Formation energy and band gap for crystals of space group R-3

This table collects calculated formation energy and band gap for 10 crystals of space group R-3, obtained with rVV10 as implemented in VASP. From the formula alone follows the mean atomic mass, so this column is not a calculated result.

```
crystal	formation energy (eV/atom)	mean atomic mass (u)	band gap (eV)
Li2ReCl6	-1.329	45.9	0.912
Na2ReCl6	-1.336	49.4	0.941
MgPSe3	-0.577	58.4	1.893
ZnSiSe3	-0.307	66.1	0.288
MgAsSe3	-0.471	67.2	1.053
Ag2ReCl6	-0.718	68.3	0.666
ZnGeSe3	-0.232	75.0	0.000
Au2ReCl6	-0.487	88.1	0.276
CrSiTe3	-0.115	92.6	0.497
SiBiTe3	-0.157	124.0	0.435
```

Where the formation energy is higher, the mean atomic mass is in most cases higher too. For ZnSiSe3 and Ag2ReCl6, the tendency is reversed. Although ZnSiSe3 has the higher formation energy (-0.307 eV/atom against -0.718 eV/atom), its mean atomic mass of 66.1 u is lower than that of Ag2ReCl6, 68.3 u. For formation energy, the extremes are CrSiTe3 with -0.115 eV/atom and Na2ReCl6 with -1.336 eV/atom.